Calculated with PBEsol in the unnamed plane-wave code: minimum direct gap, Poisson's ratio, refractive index and Debye temperature for 6 crystals that contain nitrogen.

| crystal | structure | minimum direct gap (eV) | Poisson's ratio | long-wavelength refractive index | elastic Debye temperature (K) |
|---|---|---|---|---|---|
| Th2BrN2Cl | P2_1/m | 2.51 | 0.26 | 2.53 | 279.3 |
| AlCdNO | Pmc2_1 | 1.48 | 0.34 | 2.30 | 439.4 |
| Sr2SiGeN4 | I-4 | 3.50 | 0.28 | 2.34 | 500.8 |
| Sc3AlInN5 | Cm | 1.42 | 0.23 | 3.01 | 763.3 |
| YAl4N5 | C2/m | 2.32 | 0.22 | 2.55 | 819.9 |
| ZrSi5N8 | R-3m | 1.50 | 0.22 | 2.56 | 1007.3 |

Debye temperature tends to be lower where Poisson's ratio is higher. AlCdNO and Th2BrN2Cl go against this: AlCdNO has the higher Poisson's ratio (0.34 against 0.26) but the higher Debye temperature (439.4 K against 279.3 K).